## Calculated mean nearest-neighbour distance and minimum direct gap for crystals of space group C2/m

The 16 crystals of space group C2/m in the following table were each treated with r2SCAN+D3(BJ) in the unnamed plane-wave code, and the table shows the calculated mean nearest-neighbour distance and minimum direct gap.

| crystal | mean nearest-neighbour distance (Å) | minimum direct gap (eV) |
|---|---|---|
| Mg2V2O7 | 1.7704 | 3.06 |
| YGa4N5 | 2.0587 | 2.12 |
| MgCdCl4 | 2.5339 | 4.84 |
| Hf2TiSe4S2 | 2.5535 | 0.47 |
| In2Ge2O7 | 1.8113 | 2.81 |
| Sn2O3 | 2.0717 | 2.23 |
| MgCdH4O4 | 1.2051 | 3.64 |
| Y2Si2O7 | 1.7373 | 5.48 |
| PaBr3O | 2.5259 | 2.07 |
| Li2Nb4O11 | 1.8350 | 3.16 |
| Sc2O3 | 2.0264 | 4.51 |
| Lu3InN4 | 2.3435 | 1.75 |
| WSeS | 2.4425 | 1.65 |
| BiSbTe3 | 2.9053 | 0.44 |
| SbSe2 | 2.5203 | 1.02 |
| Al2Ga2SiO8 | 1.7678 | 4.54 |

At the top of the range for minimum direct gap is Y2Si2O7, with 5.48 eV. At the bottom is BiSbTe3, with 0.44 eV. If the crystals are compared in pairs, the one with the larger mean nearest-neighbour distance usually has the smaller minimum direct gap.

MgCdCl4 and YGa4N5 go against this tendency. The mean nearest-neighbour distance is larger for MgCdCl4 (2.5339 Å) than for YGa4N5 (2.0587 Å), whereas the minimum direct gap of MgCdCl4, 4.84 eV, is larger than that of YGa4N5, 2.12 eV. For the 3 crystals that contain selenium, the mean minimum direct gap comes to 1.05 eV. For all other crystals it is 3.13 eV.